### Crystals of space group P4/mmm that contain platinum: elastic constant C33, formation energy and Young's modulus

Here are elastic constant C33, formation energy and Young's modulus for 12 crystals of space group P4/mmm that contain platinum. None of these are measured. They were calculated with MACE-MPA-0 in MACE.

| crystal | C33 (GPa) | formation energy (eV/atom) | Young's modulus (GPa) |
|---|---|---|---|
| MnFe2Pt9 | 331.6 | -0.26 | 249 |
| FeCo2Pt3 | 295.7 | -0.13 | 269 |
| Ni2PdPt | 258.1 | -0.03 | 213 |
| Fe2NiCuPt4 | 254.1 | -0.20 | 221 |
| MnCo6Pt | 240.6 | 0.00 | 239 |
| InAgPt6 | 227.7 | -0.16 | 149 |
| Fe6NiPt | 225.7 | -0.02 | 173 |
| CoNi2Cu4Pt | 214.6 | 0.04 | 172 |
| Mg2TaPt3 | 209.2 | -0.80 | 185 |
| V3Zn8Pt | 178.2 | -0.09 | 154 |
| Al4NiCu2Pt | 161.5 | -0.50 | 92 |
| CoPtSn4 | 150.9 | -0.28 | 81 |

There is a tendency here. A higher Young's modulus mostly means a higher elastic constant C33. Mg2TaPt3 and InAgPt6 are one exception. The Young's modulus of Mg2TaPt3 is higher (185 GPa against 149 GPa). But its elastic constant C33 is lower (209.2 GPa against 227.7 GPa). MnCo6Pt versus Ni2PdPt is likewise an exception. Young's modulus: 239 GPa for MnCo6Pt, 213 GPa for Ni2PdPt. So MnCo6Pt has the higher Young's modulus. Elastic constant C33: 240.6 GPa for MnCo6Pt, 258.1 GPa for Ni2PdPt. So its elastic constant C33 is lower.